I calculated the band gap, mean nearest-neighbour distance and effective electron mass of 10 crystals that contain magnesium with r2SCAN-L in VASP, and the table below lists the results. The mean atomic mass is fixed by the formula, so it is not part of the calculated results.

| crystal | structure | band gap (eV) | mean nearest-neighbour distance (Å) | mean atomic mass (u) | electron mass (mₑ) |
|---|---|---|---|---|---|
| Mg2ScCuS4 | I-42m | 2.07 | 2.38 | 36 | 1.04 |
| MgZrN2 | P3m1 | 2.40 | 2.08 | 36 | 0.87 |
| MgSc2O4 | R3m | 3.03 | 2.02 | 25 | 0.84 |
| Mg2GeSnO6 | C2/m | 2.64 | 1.99 | 34 | 0.28 |
| Mg2AlCuS4 | I-42m | 2.45 | 2.31 | 33 | 0.26 |
| Mg4CdSe3S2 | I-4m2 | 2.45 | 2.51 | 51 | 0.24 |
| Mg2InCuS4 | I-42m | 1.36 | 2.38 | 44 | 0.23 |
| MgHgS2 | I-42d | 1.50 | 2.47 | 72 | 0.21 |
| MgHgTe2 | I-42d | 1.10 | 2.80 | 120 | 0.12 |
| MgZnGe2As4 | I-4 | 0.59 | 2.47 | 67 | 0.06 |

Of all rows, MgSc2O4 shows the largest band gap, at 3.03 eV. The smallest band gap belongs to MgZnGe2As4, at 0.59 eV. The band gap and the mean atomic mass tend to move in opposite directions in this table, although a few rows break the pattern. Mg4CdSe3S2 and Mg2ScCuS4 do not fit the trend: band gap 2.45 eV against 2.07 eV, yet mean atomic mass 51 u against 36 u, so the mean atomic mass of Mg4CdSe3S2 is higher.